The table lists the ionisation energy, electron affinity, minimum direct gap and surface energy of 12 films that contain sulfur, calculated with PBEsol in Quantum ESPRESSO.

```
crystal           crystal structure    film  ionisation energy (eV)  electron affinity (eV)  minimum direct gap (eV)  surface energy (J/m²)
Cd2SeS(11-20)                  P3m1   4.2 Å                     6.0                   3.775                      2.2                  0.300
Zn5Se2S3(11-20)                 R3m   7.7 Å                     6.0                   3.626                      2.4                  0.425
Zn4Te2SeS(11-20)               P3m1   4.1 Å                     5.8                   2.984                      2.8                  0.239
Ag2GeS3(010)                 Cmc2_1   6.9 Å                     5.7                   4.425                      1.3                  0.244
Cd5TeS4(11-20)                  R3m   8.4 Å                     5.7                   4.264                      1.4                  0.322
GeS(11-20)                      R3m   7.5 Å                     4.9                   4.021                      1.0                  0.284
SnPb4TeS4(11-20)                R3m   4.2 Å                     4.6                   3.240                      1.4                  0.247
Pb6SeS5(010)                   C2/m  12.6 Å                     4.5                   3.580                      0.9                  0.406
Pb2TeS(010)                    C2/m  11.0 Å                     4.5                   4.344                      0.3                  0.404
Cs2HfS3(010)                 P2_1/m   7.7 Å                     4.4                   1.835                      2.6                  0.185
BaPbS2(11-20)                  R-3m   8.7 Å                     4.0                   2.060                      2.1                  0.465
BaS2(001)                      Cmcm  12.0 Å                     3.8                   3.037                      1.6                  0.372
```

The minimum direct gap mostly falls as the electron affinity rises: a larger electron affinity tends to mean a smaller minimum direct gap. Against this tendency, Cd5TeS4(11-20) has a larger electron affinity than Pb6SeS5(010) (4.264 eV against 3.580 eV) and yet a larger minimum direct gap (1.4 eV against 0.9 eV).

The tendency also fails for Cd2SeS(11-20) and SnPb4TeS4(11-20): with 3.775 eV against 3.240 eV, Cd2SeS(11-20) has a larger electron affinity, while its minimum direct gap of 2.2 eV is larger than SnPb4TeS4(11-20)'s 1.4 eV. The largest minimum direct gap in the table belongs to Zn4Te2SeS(11-20), 2.8 eV, the smallest to Pb2TeS(010), 0.3 eV. Zn4Te2SeS(11-20) and BaS2(001) have nearly the same electron affinity, 2.984 eV and 3.037 eV, but clearly different minimum direct gaps, 2.8 eV and 1.6 eV. The mean minimum direct gap is 1.2 eV among the 4 crystals that contain lead and 1.9 eV among the rest.